## Mean nearest-neighbour distance and band gap of crystals of space group I-4

Listed below are the mean nearest-neighbour distance and band gap of 10 crystals of space group I-4, as calculated with r2SCAN+D3(BJ)-ATM in the unnamed plane-wave code.

```
crystal     mean nearest-neighbour distance (Å)  band gap (eV)
YV2AlO8                                    1.79            2.4
YV2GaO8                                    1.80            2.3
SrCdSn2P4                                  2.57            0.5
YV2InO8                                    1.82            2.5
ZnAg2SnS4                                  2.39            1.0
Al2GaInN4                                  1.93            2.6
ZrHfTiGeO8                                 1.92            2.6
ZnCuAgSnS4                                 2.34            0.4
Mg2SiGeP4                                  2.33            1.7
Ga4SbAsP2                                  2.40            1.2
```

The largest mean nearest-neighbour distance in the table belongs to SrCdSn2P4, at 2.57 Å, and the smallest to YV2AlO8, at 1.79 Å. Across the table, a smaller band gap is mostly found in crystals whose mean nearest-neighbour distance is larger. Against this tendency, Al2GaInN4 has a larger mean nearest-neighbour distance than YV2GaO8 (1.93 Å against 1.80 Å) but a larger band gap (2.6 eV against 2.3 eV). In the comparison of ZrHfTiGeO8 with YV2AlO8, the tendency breaks down as well. The mean nearest-neighbour distance is larger for ZrHfTiGeO8 (1.92 Å) than for YV2AlO8 (1.79 Å), but the band gap of ZrHfTiGeO8, 2.6 eV, is larger than the 2.4 eV found for YV2AlO8. ZnCuAgSnS4 and Mg2SiGeP4 have nearly the same mean nearest-neighbour distance (2.34 Å and 2.33 Å) but clearly different band gap: 0.4 eV against 1.7 eV. In the series YV2AlO8 1.79 Å, YV2GaO8 1.80 Å, YV2InO8 1.82 Å, only one element changes, moving down its group, and the mean nearest-neighbour distance rises step by step.